The table below lists volume per atom and heat capacity at 300 K for 17 crystals that contain arsenic, all calculated with PET-OMAD-S in UPET.

```
crystal              volume per atom (Å³)  isobaric heat capacity at 300 K (J/(K·mol of atoms))
KZnAs (P6_3/mmc)                   25.802                                                  25.1
SrZn2As2 (P-3m1)                   21.828                                                  24.5
Ba2Mg4Bi3As (Cm)                   31.621                                                  24.4
Na4Mg3ZnAs4 (I-42m)                22.053                                                  24.3
Y4BiAs3 (Pm-3m)                    25.534                                                  24.2
YAs (rock salt)                    23.755                                                  24.1
In4SbAs3 (I-42m)                   29.743                                                  24.0
NiAsSe (P2_13)                     16.130                                                  23.8
In4SbAs2P (R3m)                    28.995                                                  23.7
In4As3N (P-43m)                    24.567                                                  23.1
In3BAs4 (P-43m)                    23.860                                                  22.9
Li4Zn4As3P (P-43m)                 16.487                                                  22.9
Ga4As3N (P-43m)                    19.398                                                  22.6
Al2InAs2N (I-4m2)                  19.113                                                  21.9
Al4As3N (P-43m)                    18.984                                                  21.1
Ga4AsN3 (P-43m)                    13.840                                                  20.2
Al2GaAsN2 (I-4m2)                  14.112                                                  19.4
```

If you compare crystals two at a time, the one with the higher heat capacity at 300 K mostly also has the larger volume per atom. The tendency does not hold for SrZn2As2 and In4SbAs2P. The heat capacity at 300 K is 24.5 J/(K·mol of atoms) for SrZn2As2 and 23.7 J/(K·mol of atoms) for In4SbAs2P, while the volume per atom is 21.828 Å³ and 28.995 Å³ respectively, so the volume per atom of SrZn2As2 is smaller.

Taking the 3 crystals that contain gallium on their own gives a mean heat capacity at 300 K of 20.7 J/(K·mol of atoms), against 23.6 J/(K·mol of atoms) for the others. Look at Al4As3N 21.1 J/(K·mol of atoms), Ga4As3N 22.6 J/(K·mol of atoms), In4As3N 23.1 J/(K·mol of atoms): a single element moves down its group, and the heat capacity at 300 K goes up every time.